### Calculated band gap, density and volume per atom of crystals of space group P3m1

The following table gathers calculated band gap, density and volume per atom for 15 crystals of space group P3m1. The calculations were performed in Quantum ESPRESSO 7.5 at the AM05 level. The mean atomic mass is not a result of the calculations but follows directly from the chemical formula.

```json
[
  {"crystal": "In3SbAs2", "band gap (eV)": 0.000, "mean atomic mass (u)": 103, "density (g/cm³)": 5.584, "volume per atom (Å³)": 30.535},
  {"crystal": "InBSbN", "band gap (eV)": 0.000, "mean atomic mass (u)": 65, "density (g/cm³)": 6.372, "volume per atom (Å³)": 17.031},
  {"crystal": "AlGaInSb3", "band gap (eV)": 0.000, "mean atomic mass (u)": 96, "density (g/cm³)": 5.165, "volume per atom (Å³)": 30.907},
  {"crystal": "Al2PN", "band gap (eV)": 0.000, "mean atomic mass (u)": 25, "density (g/cm³)": 2.741, "volume per atom (Å³)": 14.987},
  {"crystal": "Al4BiAs3", "band gap (eV)": 0.000, "mean atomic mass (u)": 68, "density (g/cm³)": 4.488, "volume per atom (Å³)": 25.052},
  {"crystal": "In3As2P", "band gap (eV)": 0.000, "mean atomic mass (u)": 88, "density (g/cm³)": 5.298, "volume per atom (Å³)": 27.440},
  {"crystal": "Be2Hg2SeS3", "band gap (eV)": 0.461, "mean atomic mass (u)": 74, "density (g/cm³)": 6.070, "volume per atom (Å³)": 20.326},
  {"crystal": "YInN2", "band gap (eV)": 0.583, "mean atomic mass (u)": 58, "density (g/cm³)": 5.806, "volume per atom (Å³)": 16.568},
  {"crystal": "YGaN2", "band gap (eV)": 0.941, "mean atomic mass (u)": 47, "density (g/cm³)": 5.280, "volume per atom (Å³)": 14.674},
  {"crystal": "Ca2BiI", "band gap (eV)": 1.544, "mean atomic mass (u)": 104, "density (g/cm³)": 4.363, "volume per atom (Å³)": 39.583},
  {"crystal": "Ca2SbI", "band gap (eV)": 1.644, "mean atomic mass (u)": 82, "density (g/cm³)": 3.572, "volume per atom (Å³)": 38.218},
  {"crystal": "YAlN2", "band gap (eV)": 1.776, "mean atomic mass (u)": 36, "density (g/cm³)": 4.218, "volume per atom (Å³)": 14.162},
  {"crystal": "Ca2AsI", "band gap (eV)": 1.905, "mean atomic mass (u)": 70, "density (g/cm³)": 3.460, "volume per atom (Å³)": 33.837},
  {"crystal": "ZnBeS2", "band gap (eV)": 3.014, "mean atomic mass (u)": 35, "density (g/cm³)": 3.433, "volume per atom (Å³)": 16.748},
  {"crystal": "LaYO3", "band gap (eV)": 4.061, "mean atomic mass (u)": 55, "density (g/cm³)": 6.196, "volume per atom (Å³)": 14.783}
]
```

The extremes of volume per atom are found in Ca2BiI (39.583 Å³) and YAlN2 (14.162 Å³). Taken as a whole, the table shows the volume per atom increasing with the mean atomic mass, albeit not in every case. The tendency does not hold for In3SbAs2 and Ca2SbI. Although the mean atomic mass of In3SbAs2 is higher (103 u as against 82 u), its volume per atom of 30.535 Å³ is smaller than the 38.218 Å³ of Ca2SbI. A mean volume per atom of 37.213 Å³ is found for the 3 crystals that contain calcium, and one of 20.268 Å³ for the remaining crystals. Down the group, the volume per atom increases steadily: Ca2AsI 33.837 Å³, Ca2SbI 38.218 Å³, Ca2BiI 39.583 Å³. The band gaps obtained with AM05 are, as a rule, smaller than those found by experiment.